**Values of shear modulus, density, volume per atom and Poisson's ratio for crystals of space group C2**

Listed below are 9 crystals of space group C2 with their shear modulus, density, volume per atom and Poisson's ratio. All values were computed with MACE-MPA-0+D3(BJ) using MACE.

```
crystal        shear modulus (GPa)  density (g/cm³)  volume per atom (Å³)  Poisson's ratio
Lu4SO5                        48.7            9.145                14.744            0.326
LaLuTa2O8                     66.8            8.732                12.737            0.310
CdGe2SnO7                     42.2            5.613                13.134            0.348
MgSc3HfIn3O12                 27.0            4.995                14.530            0.382
In2CdSe2S2                    15.9            4.947                27.053            0.303
LaScSi2O7                     58.8            4.149                12.807            0.311
SiGeSn2O8                     13.9            3.987                16.178            0.067
Si4GeSnO12                    33.3            3.377                13.542            0.176
SnSiO4                        15.3            3.263                17.879            0.262
```

MgSc3HfIn3O12 has the highest Poisson's ratio in the table, 0.382. The lowest is that of SiGeSn2O8, 0.067. The table shows a broad positive relation between density and Poisson's ratio: a higher density usually accompanies a higher Poisson's ratio. An exception is Lu4SO5: its density is higher than that of MgSc3HfIn3O12 (9.145 g/cm³ against 4.995 g/cm³), yet its Poisson's ratio is lower (0.326 against 0.382). For the 4 members that contain silicon, the mean Poisson's ratio is 0.204. For all other members it is 0.334.